**Table of volume per atom and density for crystals of space group P4/mmm**

The following table gives volume per atom and density for 12 crystals of space group P4/mmm, as calculated by the unnamed code at the r2SCAN+rVV10 level.

\begin{tabular}{lrr}
\hline
crystal & volume per atom (Å³) & density (g/cm³) \\
\hline
Sr2HfTiO6 & 12.84 & 6.4 \\
Sr2HfNbO6 & 13.47 & 6.7 \\
BaZr2PbO6 & 14.51 & 7.1 \\
BaTi2PbO6 & 12.36 & 7.2 \\
AcLa & 39.97 & 7.6 \\
SrHf3O6 & 13.51 & 8.8 \\
CaPd5Se & 16.84 & 9.2 \\
BaHf2PbO6 & 14.22 & 9.3 \\
Ti2CuW & 15.02 & 9.5 \\
Mn6NiPtN2 & 10.11 & 10.0 \\
TaCrC2 & 10.29 & 10.4 \\
TlBi & 30.76 & 11.2 \\
\hline
\end{tabular}

In this table, density does not follow volume per atom in any clear way. Dividing the mean atomic mass (in u) by the volume per atom (in Å³) and multiplying by 1.6605 yields the density in g/cm³. In the series BaTi2PbO6 12.36 Å³, BaZr2PbO6 14.51 Å³, BaHf2PbO6 14.22 Å³, one element is replaced by the next heavier member of its group. Volume per atom does not change monotonically. Volume per atom is almost equal for Sr2HfNbO6 (13.47 Å³) and SrHf3O6 (13.51 Å³), whereas density is 6.7 g/cm³ and 8.8 g/cm³ respectively. Volume per atom: maximum 39.97 Å³ for AcLa, minimum 10.11 Å³ for Mn6NiPtN2.